Using SIESTA with revPBE, the density and volume per atom of 9 crystals of space group Cmmm were calculated, and they are listed in the following table. The mean atomic mass was not calculated with the method above. It follows from the chemical formula.

\begin{tabular}{lrrr}
\hline
crystal & density (g/cm³) & volume per atom (Å³) & mean atomic mass (u) \\
\hline
ZrTi2Pb3O9 & 7.8 & 13.533 & 63.5 \\
HfSnO4 & 7.7 & 13.047 & 60.2 \\
HfGeO4 & 7.5 & 11.640 & 52.5 \\
HfSiO4 & 7.1 & 10.538 & 45.1 \\
NbRu3O8 & 6.5 & 11.207 & 43.7 \\
ZrTi3N4 & 5.7 & 10.504 & 36.4 \\
ZrGeO4 & 5.3 & 11.795 & 38.0 \\
ZrSiO4 & 4.7 & 10.700 & 30.6 \\
NbVS4 & 3.9 & 19.399 & 45.3 \\
\hline
\end{tabular}

The largest volume per atom belongs to NbVS4, at 19.399 Å³, while ZrTi3N4 has the smallest, at 10.504 Å³. As a tendency, the volume per atom increases with the mean atomic mass, so crystals with a higher mean atomic mass mostly show a larger volume per atom. The tendency does not hold for HfSnO4 and NbVS4. Although the mean atomic mass of HfSnO4 is higher (60.2 u against 45.3 u), its volume per atom is smaller (13.047 Å³ against 19.399 Å³). HfSiO4 and NbVS4 have nearly the same mean atomic mass (45.1 u and 45.3 u) but clearly different volumes per atom (10.538 Å³ and 19.399 Å³). The volume per atom increases at every step in the series HfSiO4 10.538 Å³, HfGeO4 11.640 Å³, HfSnO4 13.047 Å³, where one element is replaced by the next one down its group.